### Calculated lattice parameter c and minimum optical phonon frequency for crystals of the CdI2 type

For 11 crystals of the CdI2 type, the lattice parameter c and minimum optical phonon frequency were calculated with PET-OMAD-S, using UPET 0.3.1. The results are collected in the table that follows. Mean atomic masses follow from the chemical formulas and are therefore not computed quantities.

\begin{tabular}{lrrr}
\hline
crystal & c (Å) & mean atomic mass (u) & min. optical phonon at Γ (cm⁻¹) \\
\hline
Sc2C & 5.630 & 34 & 202.0 \\
Mo2C & 4.622 & 68 & 169.3 \\
Al2Ga & 6.904 & 41 & 82.8 \\
LiAg2 & 6.832 & 74 & 59.5 \\
V2C & 4.500 & 38 & 236.4 \\
HfTe2 & 6.659 & 145 & 93.7 \\
WMo2 & 2.721 & 125 & 173.2 \\
LiAu2 & 6.800 & 134 & 18.0 \\
MnCo2 & 5.938 & 58 & 135.2 \\
Ag2O & 4.974 & 77 & 126.2 \\
IrRu2 & 6.566 & 131 & 113.6 \\
\hline
\end{tabular}

The minimum optical phonon frequency ranges from 18.0 cm⁻¹ for LiAu2 to 236.4 cm⁻¹ for V2C. Broadly speaking, minimum optical phonon frequency and lattice parameter c move in opposite directions in this table. One departure from the rule concerns Sc2C and Mo2C. Although Sc2C has the higher minimum optical phonon frequency (202.0 cm⁻¹, compared with 169.3 cm⁻¹), its lattice parameter c of 5.630 Å is larger than the 4.622 Å of Mo2C. Averaged over the 3 crystals that contain carbon, the minimum optical phonon frequency is 202.6 cm⁻¹. For the remainder, the average is 100.3 cm⁻¹.